### A survey of films that contain magnesium: computed surface energy and band gap

The table below collects the surface energy and band gap of 12 films that contain magnesium, all of which were calculated at the HSE06 level with the unnamed code.

```
crystal             crystal structure    film  surface energy (J/m²)  band gap (eV)
MgSn2Pb2Se5(010)                 Imm2  12.0 Å                  0.077            1.1
MgZn2N2(10-11)                  P-3m1   5.1 Å                  1.015            1.2
Ba2MgAs2(100)                  Cmc2_1   4.5 Å                  0.558            1.5
Mg2ZnCdSe4(100)                 I-42m   5.9 Å                  0.996            1.7
MgZn2Hg2Te5(100)                I-4m2   4.5 Å                  0.168            2.2
Mg2InCuS4(100)                  I-42m  14.0 Å                  1.140            2.3
Mg2AlAgS4(100)                  I-42m  14.2 Å                  0.861            2.5
La2MgMnO6(11-20)                  R-3   5.5 Å                  1.145            3.0
Mg2Zn3TeSe4(11-20)                R3m   4.1 Å                  0.249            3.4
Mg2CdSeS2(010)                 Cmc2_1   7.1 Å                  0.457            3.5
Mg2ZnSe2S(100)                 Cmc2_1  18.5 Å                  0.481            3.6
MgTiO3(11-20)                     R3c  10.1 Å                  1.412            4.6
```

Within this table, the band gap and the surface energy show no clear relation to each other. The largest band gap in the set belongs to MgTiO3(11-20) (4.6 eV), and the smallest to MgSn2Pb2Se5(010) (1.1 eV).